## Calculated elastic constant C13, maximum zone-centre phonon frequency without LO shift and Young's modulus across crystals of space group P3m1

SIESTA was used to compute the elastic constant C13, maximum zone-centre phonon frequency without LO shift and Young's modulus of 15 crystals of space group P3m1 with LDA. The table collects the results.

```
crystal	C13 (GPa)	max. phonon at Γ, no LO shift (cm⁻¹)	Young's modulus (GPa)
MgGeN2	66.04	820.76	181.80
InAlN2	97.10	727.19	197.67
GaInN2	95.42	667.70	185.38
ZnCdO2	116.48	572.60	67.12
ScInN2	112.49	571.77	125.85
Mg2PI	11.42	407.60	23.91
Li4I3Cl	11.89	383.41	13.37
MgCdHgS3	48.76	359.75	44.26
CdHgS2	61.16	309.92	45.47
Mg2HgAsP	39.31	296.34	68.81
Zn2AsBr	14.50	282.97	32.96
MgCdHgTe3	32.40	265.56	35.25
ZnCdHgSe3	51.78	240.69	38.30
GeTeSe	34.94	225.40	26.83
GaInSb2	26.04	213.65	64.55
```

The Young's modulus and the elastic constant C13 tend to rise together. Where the Young's modulus is higher, the elastic constant C13 is usually higher too. MgGeN2 and ZnCdO2 go against the trend. The Young's modulus is 181.80 GPa for MgGeN2 and 67.12 GPa for ZnCdO2. But the elastic constant C13 is 66.04 GPa for MgGeN2 and 116.48 GPa for ZnCdO2, so it is lower for MgGeN2.